The following table presents calculated values of the volume per atom and minimum direct gap for 12 crystals of three elements. The calculations were performed in the unnamed code with HSE06.

```
crystal           volume per atom (Å³)  minimum direct gap (eV)
HgPbS2 (P-4m2)                  30.632                     1.64
Al2In3P5 (R3m)                  23.542                     2.05
SnPb3S4 (C2/m)                  26.085                     0.52
GaAgO2 (R-3m)                   12.034                     3.45
CdWS4 (I4_1/a)                  29.401                     1.99
BaAgP (P6_3/mmc)                26.180                     1.10
BeGeN2 (I-42d)                   9.132                     4.53
HfPbO3 (R3m)                    14.440                     4.18
ScCuTe2 (I-42d)                 30.833                     2.06
GaBiO3 (Pcca)                   14.020                     3.18
YTaO4 (C2/c)                    12.217                     5.91
PbZrO3 (R3m)                    14.660                     4.21
```

The minimum direct gap ranges from 0.52 eV for SnPb3S4 to 5.91 eV for YTaO4. On the whole, the volume per atom is smaller where the minimum direct gap is larger. ScCuTe2 departs from this tendency: its minimum direct gap is larger than that of SnPb3S4 (2.06 eV against 0.52 eV), yet its volume per atom is larger (30.833 Å³ against 26.085 Å³). The same irregularity appears for PbZrO3 relative to GaAgO2. Here PbZrO3 has the larger minimum direct gap of the two, with 4.21 eV against 3.45 eV, and yet its volume per atom is larger, amounting to 14.660 Å³ as against 12.034 Å³ for GaAgO2. Among the 5 crystals that contain oxygen, the minimum direct gap averages 4.19 eV, whereas the remaining crystals average 1.98 eV.